Below are 9 crystals of space group R3 with their lattice parameter a and maximum zone-centre phonon frequency without LO shift. Each value was calculated in the unnamed plane-wave code with HSE06.

| crystal | a (Å) | max. phonon at Γ, no LO shift (cm⁻¹) |
|---|---|---|
| Al3Co4Si | 6.3818 | 440.3 |
| HfZn2SnO6 | 5.3132 | 664.8 |
| TiZn2PbO6 | 5.2510 | 707.6 |
| GdGa3O6 | 5.2066 | 699.3 |
| ZrTiZn2O6 | 5.1909 | 772.5 |
| HfTiZn2O6 | 5.1855 | 778.2 |
| Zn2GeSnO6 | 5.1414 | 678.2 |
| Zn2SiSnO6 | 5.0545 | 717.6 |
| TiZn2GeO6 | 5.0432 | 787.0 |

As a rule of thumb, a higher maximum zone-centre phonon frequency without LO shift comes with a smaller lattice parameter a in this table. Some crystals do not follow it. One exception is TiZn2PbO6. It has a higher maximum zone-centre phonon frequency without LO shift than Zn2GeSnO6 (707.6 cm⁻¹ against 678.2 cm⁻¹), but its lattice parameter a is larger (5.2510 Å against 5.1414 Å). The highest maximum zone-centre phonon frequency without LO shift belongs to TiZn2GeO6 (787.0 cm⁻¹). The lowest maximum zone-centre phonon frequency without LO shift belongs to Al3Co4Si (440.3 cm⁻¹).